### Effective electron mass and density for a set of crystals that contain potassium

Calculations with r2SCAN, performed in VASP, yield the effective electron mass and density of the 15 crystals that contain potassium listed below.

| crystal | electron mass (mₑ) | density (g/cm³) |
|---|---|---|
| K2GaInS4 (I-4) | 0.37 | 3.001 |
| KNaI2 (R-3m) | 0.31 | 3.379 |
| KLaHf2O6 (Pmm2) | 0.67 | 7.623 |
| CsKNaYCl6 (F-43m) | 1.50 | 2.734 |
| KTcS4 (I4_1/a) | 1.16 | 2.540 |
| KCu2BN2 (I4/mmm) | 0.48 | 4.719 |
| KLaSn2O6 (P4/mmm) | 0.24 | 6.325 |
| KMg4As2P (P4/mmm) | 0.40 | 2.667 |
| K6SeS2 (I4/mmm) | 0.36 | 1.982 |
| KSbO3 (R-3) | 0.45 | 4.506 |
| KAgI2 (P-3m1) | 0.27 | 4.685 |
| CsKHfH6O6 (R3) | 0.46 | 4.285 |
| KTi2BiO6 (P4/mmm) | 0.75 | 6.163 |
| K2CdCl4 (I4/mmm) | 0.51 | 2.623 |
| KZn4As3 (P4/mmm) | 0.22 | 5.016 |

- With respect to the density, the extremes are KLaHf2O6 at 7.623 g/cm³ and K6SeS2 at 1.982 g/cm³.
- For the crystals in the table, the density does not follow the effective electron mass in any evident way.
- A mean density of 5.780 g/cm³ is found for the 5 crystals that contain oxygen, and one of 3.335 g/cm³ for the rest.